The gap between filled and empty levels and maximum atomic spin moment of point defects in crystals that contain lead

Using HSE06 calculations run in VASP 6.6.1, the gap between filled and empty levels and maximum atomic spin moment were determined for 13 point defects in crystals that contain lead. The results are shown below. All structures entering these calculations had previously been relaxed with PBEsol.

```json
[
  {"crystal": "SnPbTe2", "crystal structure": "R-3m", "defect": "Sn-on-Te antisite, cell of 28 atoms", "gap between filled and empty levels (eV)": 0.14, "max. spin moment of an atom (μB)": 0.00},
  {"crystal": "PbTe", "crystal structure": "rock salt", "defect": "Al-doped, cell of 32 atoms", "gap between filled and empty levels (eV)": 0.00, "max. spin moment of an atom (μB)": 0.13},
  {"crystal": "PbSe", "crystal structure": "rock salt", "defect": "Pb interstitial, cell of 33 atoms", "gap between filled and empty levels (eV)": 0.00, "max. spin moment of an atom (μB)": 0.18},
  {"crystal": "PbI2", "crystal structure": "–", "defect": "Tl-doped, sheet, cell of 36 atoms", "gap between filled and empty levels (eV)": 0.65, "max. spin moment of an atom (μB)": 0.26},
  {"crystal": "PbTiO3", "crystal structure": "P4mm", "defect": "25% Ga", "gap between filled and empty levels (eV)": 1.30, "max. spin moment of an atom (μB)": 0.41},
  {"crystal": "SnPbF4", "crystal structure": "C222_1", "defect": "In-doped, cell of 24 atoms", "gap between filled and empty levels (eV)": 1.58, "max. spin moment of an atom (μB)": 0.48},
  {"crystal": "V2Pb3O8", "crystal structure": "C2", "defect": "Al-doped, cell of 26 atoms", "gap between filled and empty levels (eV)": 0.00, "max. spin moment of an atom (μB)": 0.50},
  {"crystal": "ZrTi2Pb3O9", "crystal structure": "Pmm2", "defect": "5.56% N", "gap between filled and empty levels (eV)": 0.00, "max. spin moment of an atom (μB)": 0.54},
  {"crystal": "PbF2", "crystal structure": "R-3m", "defect": "25% Bi, −3% biaxial strain in the (111) plane", "gap between filled and empty levels (eV)": 0.82, "max. spin moment of an atom (μB)": 0.58},
  {"crystal": "Si3PbO8", "crystal structure": "C2", "defect": "F interstitial, cell of 25 atoms", "gap between filled and empty levels (eV)": 2.74, "max. spin moment of an atom (μB)": 0.58},
  {"crystal": "PbS", "crystal structure": "rock salt", "defect": "Pb-on-S antisite, cell of 54 atoms", "gap between filled and empty levels (eV)": 0.12, "max. spin moment of an atom (μB)": 0.60},
  {"crystal": "ZrTiPb2O6", "crystal structure": "P4mm", "defect": "16.7% N", "gap between filled and empty levels (eV)": 0.00, "max. spin moment of an atom (μB)": 0.61},
  {"crystal": "HfTiPb2O6", "crystal structure": "Pmm2", "defect": "Ti-on-Pb antisite, cell of 30 atoms", "gap between filled and empty levels (eV)": 1.36, "max. spin moment of an atom (μB)": 1.07}
]
```

Here the gap between filled and empty levels varies without any evident dependence on the maximum atomic spin moment.